We calculated the lattice parameter b and lattice parameter a of 10 crystals of space group P2_1 with LDA, running the calculations in VASP 6.6.1. The table gathers the results.

```
crystal,b (Å),a (Å)
Co2SiGe,4.452,4.450
SiGeN2O,4.961,5.343
Hf2TeSO2,5.748,5.760
Al2CoRu,4.626,4.652
Pd2SiGe,4.673,4.936
Ni2SiGe,4.491,4.546
TiSiN2O,4.991,5.557
ZrHfO4,5.160,5.063
ZrNbO4,5.080,5.027
Pt2SiGe,4.613,4.892
```

For lattice parameter a, the table runs from 4.450 Å for Co2SiGe up to 5.760 Å for Hf2TeSO2. Sort the rows by lattice parameter a and the lattice parameter b mostly climbs along with it, so a larger lattice parameter a usually means a larger lattice parameter b. SiGeN2O and ZrNbO4 run against this tendency. SiGeN2O has the larger lattice parameter a of the two (5.343 Å and 5.027 Å), while its lattice parameter b is smaller (4.961 Å and 5.080 Å). Splitting the table helps here. Crystals that contain oxygen, 5 in all, average 5.350 Å in lattice parameter a, and the rest average 4.695 Å.